Crystals that contain chlorine: density, formation energy and mean nearest-neighbour distance

For 6 crystals that contain chlorine, the table gives the density, formation energy and mean nearest-neighbour distance as obtained from PW91 calculations carried out with Quantum ESPRESSO. No calculation enters the mean atomic mass. It follows from the formula of each crystal.

| crystal | structure | mean atomic mass (u) | density (g/cm³) | formation energy (eV/atom) | mean nearest-neighbour distance (Å) |
|---|---|---|---|---|---|
| CsSr2AsCl2 | P-6m2 | 75.7 | 3.6 | -1.74 | 3.2272 |
| Cs2WCl6 | Fm-3m | 73.6 | 3.8 | -1.45 | 2.6895 |
| Rb2WCl6 | Fm-3m | 63.1 | 3.5 | -1.41 | 2.6593 |
| K2WCl6 | Fm-3m | 52.7 | 3.2 | -1.39 | 2.6369 |
| K4Na4AsPCl2 | Pm | 35.4 | 1.9 | -0.84 | 3.0264 |
| K2Na2PCl | Pmn2_1 | 31.8 | 1.8 | -0.82 | 2.9971 |

In this table the order by formation energy is the order by mean atomic mass turned upside down. Among the entries, 3 crystals contain potassium. Their formation energy averages -1.02 eV/atom, while the others average -1.53 eV/atom. Only one element differs between the members of the series K2WCl6 -1.39 eV/atom, Rb2WCl6 -1.41 eV/atom, Cs2WCl6 -1.45 eV/atom, moving down a group, and the formation energy decreases throughout.